Calculated Poisson's ratio, Debye temperature, Young's modulus and formation energy, crystals that contain selenium

For 10 crystals that contain selenium, the Poisson's ratio, Debye temperature, Young's modulus and formation energy were calculated with PET-MAD-S 1.6 in UPET and collected in the table below.

\begin{tabular}{lrrrrr}
\hline
crystal & structure & Poisson's ratio & elastic Debye temperature (K) & Young's modulus (GPa) & formation energy (eV/atom) \\
\hline
LiAlCd2Se4 & I-42m & 0.31 & 223.81 & 47.81 & -1.020 \\
Nb2SeS & P-6m2 & 0.26 & 439.98 & 214.72 & -0.890 \\
KSbSe2 & P2/c & 0.32 & 130.82 & 16.75 & -0.830 \\
Cd2SeS & P-4m2 & 0.37 & 190.66 & 41.14 & -0.791 \\
Pb2SeS & Fd-3m & 0.29 & 194.57 & 63.67 & -0.693 \\
Cd5TeSe2S2 & I4mm & 0.30 & 234.14 & 68.48 & -0.615 \\
W5Se8 & C2/m & 0.30 & 257.07 & 113.58 & -0.378 \\
CdAg2SnSe2S2 & P1 & 0.35 & 146.19 & 23.96 & -0.357 \\
V3GeTe5Se & Fmm2 & 0.25 & 312.69 & 126.81 & -0.219 \\
Cu2HgSiTe3Se & Cc & 0.36 & 174.50 & 41.64 & -0.104 \\
\hline
\end{tabular}

Cd2SeS came out with the highest Poisson's ratio (0.37), while V3GeTe5Se had the lowest (0.25). Where the Young's modulus was higher, the Poisson's ratio was mostly lower.

Not every pair followed it. Cd2SeS had a higher Young's modulus than KSbSe2 (41.14 GPa against 16.75 GPa), but a Poisson's ratio of 0.37, which was higher than the 0.32 of KSbSe2. The mean Poisson's ratio was 0.33 for the 4 crystals that contain cadmium and 0.30 for the rest.